### Crystals of space group P4/mmm: maximum zone-centre phonon frequency without LO shift, minimum optical phonon frequency and density

This memo reports maximum zone-centre phonon frequency without LO shift, minimum optical phonon frequency and density for 11 crystals of space group P4/mmm. All values come from PET-OMat-S calculations in UPET.

| crystal | max. phonon at Γ, no LO shift (cm⁻¹) | min. optical phonon at Γ (cm⁻¹) | density (g/cm³) |
|---|---|---|---|
| MnFe2Co9 | 279.9 | 108.38 | 8.764 |
| La2GaIn | 110.2 | 70.30 | 6.627 |
| Fe2CoPt5 | 206.4 | 69.53 | 16.606 |
| AlInCo6N2 | 637.4 | 62.07 | 7.998 |
| CaZnSn2 | 204.0 | 48.61 | 5.767 |
| SrLuFe2O5 | 589.7 | -34.68 | 6.658 |
| Sr2NbSbO6 | 509.1 | -102.59 | 5.505 |
| Ba6SbPN2 | 351.9 | -130.67 | 5.002 |
| Ca2ZrPbO6 | 776.3 | -230.46 | 5.373 |
| Sr2FePtO6 | 628.2 | -262.07 | 6.857 |
| Sr2VAlO6 | 682.6 | -263.97 | 5.072 |

In general, where the density is higher, the minimum optical phonon frequency is higher too. One exception is Sr2FePtO6 compared with CaZnSn2. Its density is higher (6.857 g/cm³ against 5.767 g/cm³), while its minimum optical phonon frequency is lower (-262.07 cm⁻¹ against 48.61 cm⁻¹). The pair of AlInCo6N2 and La2GaIn likewise runs against the trend. Although AlInCo6N2 has a higher density (7.998 g/cm³, against 6.627 g/cm³), its minimum optical phonon frequency is lower, at 62.07 cm⁻¹ compared with 70.30 cm⁻¹ for La2GaIn.

The phonon table reports each imaginary frequency with a minus sign. This signals that the structure, in this form, is not stable.